The table below lists the maximum gap near the Fermi level, distance to the site's neighbours and change in volume per atom of 16 point defects in crystals that contain phosphorus, all calculated with r2SCAN in VASP 6.6.1.

```
crystal    crystal structure                      defect  max. gap near the Fermi level (eV)  mean distance to neighbours (Å)  change in volume (%)
NiSi3P4                I-42m  As-doped, cell of 32 atoms                                 0.2                            2.360                  0.79
Al3P2N                  P3m1   O-doped, cell of 24 atoms                                 0.3                            1.735                  6.63
NaSnP                 P6_3mc  Bi-doped, cell of 24 atoms                                 0.5                            2.676                  1.63
AlInP2                 P-4m2                    12.5% Pb                                 0.8                            2.695                  1.32
AlInSbP                  R3m   S-doped, cell of 28 atoms                                 0.9                            2.565                 -1.33
Al6SbAs4P               C222                      25% Te                                 1.0                            2.739                  4.13
Al2BP3                  P3m1                    8.33% Se                                 1.1                            2.459                  0.84
CdP2                  Pna2_1                    12.5% Au                                 1.5                            2.476                 -1.70
AlGaAsP                  R3m  Si-doped, cell of 28 atoms                                 1.6                            2.348                 -0.77
Al2PN                     Cm                    16.7% Zn                                 1.6                            2.006                 -0.06
Al4GaP5                 Imm2  Si-doped, cell of 30 atoms                                 1.8                            2.280                 -1.19
AlP              zinc blende                     3.7% Br                                 1.9                            2.722                  0.60
LiZnPS4                  I-4  Si-doped, cell of 35 atoms                                 3.1                            2.115                  0.55
TaPO5                   C2/c  As-doped, cell of 28 atoms                                 4.2                            1.682                  1.83
YPO4                I4_1/amd  As-doped, cell of 36 atoms                                 5.4                            1.683                  1.81
AlPO4                 C222_1  Si-doped, cell of 24 atoms                                 6.2                            1.624                  2.76
```

Knowing the distance to the site's neighbours of a crystal in this table tells one little about its change in volume per atom. O-doped Al3P2N has the largest change in volume per atom in the table, 6.63 %, and CdP2 with 12.5% Au the smallest change in volume per atom, -1.70 %. Al6SbAs4P with 25% Te (2.739 Å) and AlP with 3.7% Br (2.722 Å) are a near match in distance to the site's neighbours. In change in volume per atom, however, they stand well apart, at 4.13 % and 0.60 %.